# Calculated density of states near the Fermi level and work function, films with (11-20) faces

Below are density of states near the Fermi level and work function for 16 films with (11-20) faces. All numbers come from our own PBEsol calculations in CP2K 2026.2. The structures come from an earlier relaxation with r2SCAN, a different method from the one used here.

```
crystal,crystal structure,film,DOS within 0.2 eV of the Fermi level (states/eV per atom),work function (eV)
HfP(11-20),P6_3/mmc,3.6 Å,0.40,5.07
NiIrSi4(11-20),R-3m,3.9 Å,0.44,4.79
MoSiC2(11-20),R3m,7.7 Å,0.45,4.67
NiRu(11-20),R-3m,7.8 Å,1.82,4.65
AuPd2Te6(11-20),P-31m,14.2 Å,0.36,4.53
Ni2BiAs(11-20),P-6m2,5.7 Å,0.76,4.52
Ag3Pd(11-20),P-6m2,7.0 Å,0.47,4.50
Cu2Ag(11-20),P-3m1,5.4 Å,0.42,4.49
CuAuSnBi(11-20),P3m1,4.4 Å,0.48,4.37
Al3Ir(11-20),R-3m,8.6 Å,0.46,4.32
NbAlN2(11-20),R-3m,4.3 Å,0.33,4.04
Ta2AlC(11-20),P6_3/mmc,7.7 Å,0.67,3.98
Ta2N(11-20),P-31m,7.9 Å,0.55,3.97
HfTaC2(11-20),R-3m,8.0 Å,0.27,3.81
SrPdP(11-20),P6_3/mmc,6.1 Å,0.99,3.37
Ti4CN3(11-20),R-3m,7.5 Å,0.40,3.36
```

NiRu(11-20) has the highest density of states near the Fermi level in the table, at 1.82 states/eV per atom, and HfTaC2(11-20) the lowest, at 0.27 states/eV per atom. We find no clear link between the density of states near the Fermi level and the work function for these crystals. Mean density of states near the Fermi level: 1.01 states/eV per atom for the 3 crystals that contain nickel, 0.48 states/eV per atom for all others.